For 8 crystals of three elements, the net spin moments per atom were calculated with AM05, using Quantum ESPRESSO, and are given in the following table. The structures used here are those obtained earlier by relaxation with PBEsol. Unlike the other columns, the mean atomic mass is obtained from the formula and not from calculation.

\begin{tabular}{lrr}
\hline
crystal & net moment per atom (μB) & mean atomic mass (u) \\
\hline
Nb5VPt2 (P-4m2) & 0.0 & 113.2 \\
Mn3W2Si (P6\_3/mmc) & 0.6 & 93.4 \\
GaFe2Ru (Heusler) & 1.4 & 70.6 \\
FeHSe2 (Cmcm) & 0.2 & 53.7 \\
VCo2Si (Heusler) & 0.6 & 49.2 \\
SrMnO3 (cubic perovskite) & 0.6 & 38.1 \\
SrMn7O12 (Im-3) & 1.3 & 33.2 \\
VAlC2 (P3m1) & 0.0 & 25.5 \\
\hline
\end{tabular}

A relation between the mean atomic mass and the net spin moment per atom is not apparent from these data. A mean net spin moment per atom of 0.2 μB is found for the 3 crystals that contain vanadium, and one of 0.8 μB for the rest.